Computed defect formation energy and maximum gap near the Fermi level of selected hydrogen interstitials in crystals that contain selenium

Listed below are 9 hydrogen interstitials in crystals that contain selenium together with their defect formation energy and maximum gap near the Fermi level. All values were obtained from r2SCAN+D3(BJ) calculations performed in VASP.

```json
[
  {"crystal": "W2SeS3", "crystal structure": "P3m1", "defect": "H interstitial, cell of 25 atoms", "defect formation energy (eV)": 1.5, "max. gap near the Fermi level (eV)": 0.710},
  {"crystal": "HfSe2", "crystal structure": "CdI2 type", "defect": "H interstitial, cell of 28 atoms", "defect formation energy (eV)": 1.4, "max. gap near the Fermi level (eV)": 0.756},
  {"crystal": "Mo4Se7S", "crystal structure": "Pm", "defect": "H interstitial, cell of 25 atoms", "defect formation energy (eV)": 1.2, "max. gap near the Fermi level (eV)": 0.725},
  {"crystal": "ScSb3Te2Se4", "crystal structure": "R3m", "defect": "H interstitial, cell of 31 atoms", "defect formation energy (eV)": 1.1, "max. gap near the Fermi level (eV)": 0.665},
  {"crystal": "Sb8Se5S7", "crystal structure": "Pm", "defect": "H interstitial, cell of 41 atoms", "defect formation energy (eV)": 0.9, "max. gap near the Fermi level (eV)": 1.150},
  {"crystal": "ZrHfSe2S2", "crystal structure": "Pm", "defect": "H interstitial, cell of 25 atoms", "defect formation energy (eV)": 0.9, "max. gap near the Fermi level (eV)": 0.880},
  {"crystal": "SnSe2", "crystal structure": "CdI2 type", "defect": "H interstitial, cell of 28 atoms", "defect formation energy (eV)": 0.8, "max. gap near the Fermi level (eV)": 0.820},
  {"crystal": "SnSeS", "crystal structure": "P6_3mc", "defect": "H interstitial, cell of 25 atoms", "defect formation energy (eV)": 0.6, "max. gap near the Fermi level (eV)": 0.895},
  {"crystal": "Sn3Se5S", "crystal structure": "P31m", "defect": "H interstitial, cell of 28 atoms", "defect formation energy (eV)": 0.6, "max. gap near the Fermi level (eV)": 0.964}
]
```

- The mean defect formation energy is 0.7 eV for the 3 crystals that contain tin and 1.2 eV for the rest of the table.
- Crystals with a higher defect formation energy tend to have a smaller maximum gap near the Fermi level, although the relation is not strict.
- The tendency does not hold for the H interstitial in HfSe2 and the H interstitial in ScSb3Te2Se4. Although the defect formation energy of the H interstitial in HfSe2 is higher (1.4 eV compared with 1.1 eV), its maximum gap near the Fermi level, 0.756 eV, is larger than that of the H interstitial in ScSb3Te2Se4, 0.665 eV.
- A further exception concerns the H interstitial in Sb8Se5S7 and the H interstitial in SnSeS. The H interstitial in Sb8Se5S7 has the higher defect formation energy (0.9 eV against 0.6 eV), yet its maximum gap near the Fermi level is larger (1.150 eV against 0.895 eV).